# Computed values of density of states near the Fermi level, defect formation energy and maximum shift of a host atom, hafnium vacancies

This table holds the calculated density of states near the Fermi level, defect formation energy and maximum shift of a host atom of 6 hafnium vacancies. The calculations were done in the unnamed plane-wave code at the PBEsol level.

| crystal | crystal structure | defect | DOS within 0.4 eV of the Fermi level (states/eV per atom) | defect formation energy (eV) | max. shift of a host atom (Å) |
|---|---|---|---|---|---|
| ZrHfV4 | F-43m | Hf vacancy, cell of 23 atoms | 1.43 | 3.537 | 0.200 |
| Hf3TiN4 | C2/m | Hf vacancy (site 3 of 4), cell of 47 atoms | 0.32 | 2.952 | 0.133 |
| HfN | NiAs type | Hf vacancy, cell of 35 atoms | 0.25 | 0.171 | 0.098 |
| ZrHfN2 | P-6m2 | Hf vacancy, cell of 47 atoms | 0.26 | 4.340 | 0.090 |
| Hf2Ti2C3N | R-3m | Hf vacancy, cell of 31 atoms | 0.28 | 8.760 | 0.071 |
| HfMo2 | cubic Laves | Hf vacancy, cell of 23 atoms | 0.79 | 5.816 | 0.010 |

The largest maximum shift of a host atom in the table belongs to the Hf vacancy in ZrHfV4, with 0.200 Å, and the smallest to the Hf vacancy in HfMo2, with 0.010 Å. On the whole, a larger maximum shift of a host atom tends to come with a lower defect formation energy. The Hf vacancy in ZrHfV4 and the Hf vacancy in HfN go against this tendency. With a maximum shift of a host atom of 0.200 Å, the Hf vacancy in ZrHfV4 is above the Hf vacancy in HfN (0.098 Å), while the defect formation energy of the Hf vacancy in ZrHfV4, 3.537 eV, is higher than that of the Hf vacancy in HfN, 0.171 eV. Each defect is neutral, and its energy assumes that atoms are exchanged with the pure elements.